A table of mean nearest-neighbour distance and longitudinal speed of sound for crystals that contain gallium

This table lists the mean nearest-neighbour distance and longitudinal speed of sound of 16 crystals that contain gallium. The values were calculated with MACE-MPA-0 in MACE.

<table>
<tr><th>crystal</th><th>mean nearest-neighbour distance (Å)</th><th>longitudinal speed of sound (km/s)</th></tr>
<tr><td>ScGaB2N4 (Amm2)</td><td>1.726</td><td>8.348</td></tr>
<tr><td>Ga2In2SiO8 (C2/m)</td><td>1.867</td><td>6.432</td></tr>
<tr><td>Al2GaBiO6 (R3)</td><td>1.956</td><td>6.307</td></tr>
<tr><td>ZnAl2Ga2CdO8 (Imm2)</td><td>1.967</td><td>6.833</td></tr>
<tr><td>Ga2CuAgO4 (P-6m2)</td><td>1.977</td><td>5.610</td></tr>
<tr><td>AlGaPN (Pm)</td><td>2.057</td><td>6.683</td></tr>
<tr><td>Ga3BAs3N (Cm)</td><td>2.074</td><td>4.185</td></tr>
<tr><td>Ga4SiGeSe2 (I-4)</td><td>2.444</td><td>4.058</td></tr>
<tr><td>Al5GaAs5P (Cm)</td><td>2.445</td><td>5.985</td></tr>
<tr><td>GaIn2P3 (Cm)</td><td>2.478</td><td>5.106</td></tr>
<tr><td>Al2Ga3Sb2As3 (R3m)</td><td>2.518</td><td>4.390</td></tr>
<tr><td>AlGaInSbAs2 (C2)</td><td>2.560</td><td>4.287</td></tr>
<tr><td>GaIn4Sb4As (Cm)</td><td>2.726</td><td>3.561</td></tr>
<tr><td>Ga3Au (Amm2)</td><td>2.730</td><td>2.567</td></tr>
<tr><td>AlGa2In3Sb6 (Cm)</td><td>2.743</td><td>3.743</td></tr>
<tr><td>LaGa3 (Cu3Au type)</td><td>3.161</td><td>4.093</td></tr>
</table>

Of all crystals in the table, LaGa3 has the largest mean nearest-neighbour distance, at 3.161 Å. ScGaB2N4 has the smallest mean nearest-neighbour distance, at 1.726 Å. Crystals with a higher longitudinal speed of sound tend to have a smaller mean nearest-neighbour distance. This is a general trend and not a strict rule. The trend does not hold for GaIn2P3 and Ga3BAs3N. GaIn2P3 has a longitudinal speed of sound of 5.106 km/s, while Ga3BAs3N has 4.185 km/s. However, GaIn2P3 has a mean nearest-neighbour distance of 2.478 Å, which is larger than the 2.074 Å of Ga3BAs3N. Likewise, Al2Ga3Sb2As3 and Ga4SiGeSe2 go against the tendency. The longitudinal speed of sound is higher for Al2Ga3Sb2As3 (4.390 km/s) than for Ga4SiGeSe2 (4.058 km/s). The mean nearest-neighbour distance of Al2Ga3Sb2As3 (2.518 Å) is nevertheless larger than that of Ga4SiGeSe2 (2.444 Å).